### The electron affinity, surface energy, minimum direct gap and ionisation energy of films with (100) faces

This table collects 8 films with (100) faces together with their electron affinity, surface energy, minimum direct gap and ionisation energy. The values come from calculations with r2SCAN, run in VASP.

```
crystal          crystal structure    film  electron affinity (eV)  surface energy (J/m²)  minimum direct gap (eV)  ionisation energy (eV)
Al2AsP(100)                 Pmn2_1   7.9 Å                    3.76                    0.8                      2.2                   5.938
Bi2O3(100)                  P2_1/c  10.8 Å                    1.83                    0.5                      3.0                   4.663
SnPbTeSe(100)               P4/nmm   6.6 Å                    3.96                    0.4                      0.6                   4.362
ZnO(100)                  P4_2/mnm   5.5 Å                    3.60                    0.7                      1.8                   5.429
Cd5TeSe2S2(100)              I-4m2   6.5 Å                    3.96                    0.4                      1.6                   5.523
Al2GaInN4(100)                 I-4   6.8 Å                    4.62                    2.9                      0.7                   5.062
Mg2SeS(100)                   Pmmn   9.4 Å                    3.43                    1.0                      1.7                   5.111
Ga2InAs2P(100)                Imm2   8.1 Å                    3.89                    0.7                      1.5                   5.350
```

In this table, the surface energy and the ionisation energy are not related in any clear way.